For each of 10 crystals of three elements, the table gives density of states near the Fermi level, density and mean nearest-neighbour distance. Values are results of r2SCAN calculations carried out with VASP 6.6.1.

| crystal | structure | DOS within 0.2 eV of the Fermi level (states/eV per atom) | density (g/cm³) | mean nearest-neighbour distance (Å) |
|---|---|---|---|---|
| MgGeSb2 | R3m | 0.3 | 4.42 | 2.670 |
| KSnO3 | P4mm | 1.0 | 4.14 | 2.153 |
| Sr2CdPt2 | Immm | 0.4 | 9.01 | 2.925 |
| ZrTaF6 | Fm-3m | 0.9 | 4.48 | 2.057 |
| Al2HgC2 | P-3m1 | 0.1 | 7.01 | 2.164 |
| ErNiSb | half-Heusler | 2.1 | 9.31 | 2.720 |
| SrPd2As2 | I4/mmm | 0.4 | 7.50 | 2.716 |
| TiAl2Co | R3m | 0.9 | 4.58 | 2.541 |
| ScTiO3 | R3m | 0.5 | 3.91 | 1.958 |
| VW2Si3 | Cm | 0.5 | 9.94 | 2.480 |

- The highest density in the table belongs to VW2Si3 (9.94 g/cm³), the lowest to ScTiO3 (3.91 g/cm³).
- There is a tendency for the density to be higher in crystals whose mean nearest-neighbour distance is larger, with some exceptions.
- MgGeSb2 and Al2HgC2 do not follow this tendency. MgGeSb2 has the larger mean nearest-neighbour distance (2.670 Å against 2.164 Å), but its density (4.42 g/cm³) is lower than that of Al2HgC2 (7.01 g/cm³).
- Another case: with mean nearest-neighbour distance values of 2.716 Å for SrPd2As2 and 2.480 Å for VW2Si3, SrPd2As2 has the larger mean nearest-neighbour distance, while its density of 7.50 g/cm³ is lower than the value of 9.94 g/cm³ found for VW2Si3.
- KSnO3 and Al2HgC2 have nearly the same mean nearest-neighbour distance (2.153 Å and 2.164 Å) but clearly different densities (4.14 g/cm³ and 7.01 g/cm³).